The table below lists effective hole mass and band gap for 9 crystals that contain sodium, calculated with PBEsol in CP2K 2026.2. The structures used here come from earlier relaxations with PBE.

```
crystal,structure,hole mass (mₑ),band gap (eV)
NaLuTi2O6,Amm2,1.598,2.4
RbNaAu6S4,Cm,1.823,1.0
NaAu7O4,C2/m,0.422,0.5
K4Na2Al2AsP3,Cm,2.110,1.3
Na2NbPS6,R3,1.591,0.5
NaLiNbPS6,R3,1.279,0.7
K4Na2Al2As3P,Cm,2.138,1.0
K2NaAlAsP,Ima2,2.152,1.1
NaS,P-62m,1.040,0.7
```

Broadly, a larger band gap comes with a larger effective hole mass in this table, although the pattern is not strict. NaLuTi2O6 and K4Na2Al2As3P go against this tendency. NaLuTi2O6 has the larger band gap (2.4 eV against 1.0 eV), yet its effective hole mass is smaller (1.598 mₑ against 2.138 mₑ).

Taking the 3 crystals that contain potassium separately, their mean effective hole mass comes to 2.133 mₑ, while the others average 1.292 mₑ. Of all entries, K2NaAlAsP shows the largest effective hole mass (2.152 mₑ) and NaAu7O4 the smallest (0.422 mₑ).